Elastic constant C12, formation energy, shear modulus and elastic constant C11 of crystals of space group P-43m

Calculated elastic constant C12, formation energy, shear modulus and elastic constant C11 of 16 crystals of space group P-43m (PBE, VASP 6.6.1).

| crystal | C12 (GPa) | formation energy (eV/atom) | shear modulus (GPa) | C11 (GPa) |
|---|---|---|---|---|
| GePb4C3 | 46.2 | 1.275 | 31.73 | 92 |
| GeSn4C3 | 63.7 | 0.789 | 54.33 | 143 |
| GeC7 | 137.9 | 0.696 | 311.27 | 678 |
| Si7C | 67.4 | 0.172 | 72.62 | 178 |
| Ta4GeC3 | 135.0 | 0.103 | 14.64 | 243 |
| In4SbP3 | 39.5 | -0.163 | 25.98 | 75 |
| In4SbAs3 | 34.7 | -0.196 | 23.02 | 65 |
| AlB3P4 | 74.6 | -0.219 | 102.28 | 240 |
| In4As3P | 39.5 | -0.236 | 26.47 | 74 |
| Ga4P3N | 62.4 | -0.283 | 56.44 | 143 |
| ZnHg3Se4 | 39.7 | -0.317 | 15.99 | 58 |
| Al4SbAs3 | 44.8 | -0.380 | 36.28 | 95 |
| Zr4Co4Sb3P | 76.0 | -0.772 | 77.47 | 270 |
| Cs4SnS4 | 6.8 | -0.985 | 4.97 | 20 |
| Li3NbS4 | 1.5 | -1.171 | 6.73 | 31 |
| Na3LiI4 | 10.7 | -1.322 | 2.40 | 13 |

The highest shear modulus belongs to GeC7, at 311.27 GPa. The lowest shear modulus belongs to Na3LiI4, at 2.40 GPa. On the whole, the elastic constant C11 is higher where the shear modulus is higher. Compared with Ta4GeC3, GePb4C3 has the higher shear modulus (31.73 GPa against 14.64 GPa), yet its elastic constant C11 of 92 GPa is lower than the 243 GPa of Ta4GeC3. The 4 crystals that contain germanium have a mean shear modulus of 102.99 GPa, the others one of 37.55 GPa.